Crystals of space group P6_3mc and their Young's modulus and band gap

This table covers 7 crystals of space group P6_3mc. It gives their Young's modulus and band gap, calculated with rVV10. The program was the unnamed code.

| crystal | Young's modulus (GPa) | band gap (eV) |
|---|---|---|
| TiSeS | 52.0 | 0.0 |
| NiSe2 | 45.2 | 0.0 |
| NiS2 | 60.7 | 0.0 |
| In2SeS | 35.8 | 0.2 |
| ZnPbTe2 | 31.1 | 0.4 |
| ZnPbS2 | 43.3 | 0.8 |
| CdI2 | 23.2 | 1.9 |

There is a negative tendency. Where the Young's modulus is higher, the band gap is mostly smaller. An exception: ZnPbS2 has a higher Young's modulus than In2SeS (43.3 GPa against 35.8 GPa). Its band gap is larger all the same (0.8 eV against 0.2 eV). NiS2 has the highest Young's modulus in the table, 60.7 GPa. CdI2 has the lowest Young's modulus, 23.2 GPa. Crystals that contain sulfur: 4 entries, mean Young's modulus 48.0 GPa. All others: mean Young's modulus 33.2 GPa.